## Density and lattice parameter c for a set of crystals of space group I-4 that contain sulfur

Using CP2K 2026.2 with PBEsol, we obtained the density and lattice parameter c of 7 crystals of space group I-4 that contain sulfur, listed below.

| crystal | density (g/cm³) | c (Å) |
|---|---|---|
| LiZnPS4 | 2.633 | 8.926 |
| Al2HgS4 | 4.093 | 10.234 |
| CdCuAgSiS4 | 4.513 | 10.590 |
| AlGaHgS4 | 4.535 | 10.188 |
| Al2CuAuS4 | 4.754 | 10.622 |
| Ga2HgS4 | 4.965 | 10.259 |
| CdAgAuSiS4 | 5.507 | 11.181 |

Crystals with a larger lattice parameter c tend to have a higher density as well. Al2HgS4 and AlGaHgS4 go against this trend: Al2HgS4 has the larger lattice parameter c of the two (10.234 Å against 10.188 Å), yet its density is lower (4.093 g/cm³ against 4.535 g/cm³). The density ranges from 2.633 g/cm³ for LiZnPS4 to 5.507 g/cm³ for CdAgAuSiS4. Not all of these crystals are known to be makeable, since calculations of this kind cannot show that, and some exist only on paper.